Crystals of space group R3 that contain oxygen and their calculated effective hole mass and transverse speed of sound

These 12 crystals of space group R3 that contain oxygen are listed with their effective hole mass and transverse speed of sound, which we calculated with PBE in the unnamed code.

| crystal | hole mass (mₑ) | transverse speed of sound (km/s) |
|---|---|---|
| Mg2SiGeO6 | 2.31 | 4.9 |
| Mg2TiGeO6 | 1.65 | 4.4 |
| AlGa3O6 | 1.53 | 4.2 |
| ScGa3O6 | 1.96 | 3.8 |
| AlGa2InO6 | 1.71 | 3.8 |
| LuAlGa2O6 | 2.59 | 3.3 |
| Sc2AlBiO6 | 3.07 | 3.3 |
| YScAlBiO6 | 3.45 | 3.2 |
| NaLiTaNbO6 | 2.93 | 3.1 |
| ZnCdGe2O6 | 2.25 | 2.7 |
| Zr4Te3SO4 | 0.58 | 2.4 |
| Li2NbBiO6 | 2.19 | 1.9 |

Mg2SiGeO6 has the highest transverse speed of sound in the table, 4.9 km/s, while Li2NbBiO6 has the lowest, 1.9 km/s. Sorting by effective hole mass does not put the transverse speed of sound in any recognisable order. For the 3 crystals that contain bismuth, the mean transverse speed of sound comes to 2.8 km/s. The others average 3.6 km/s.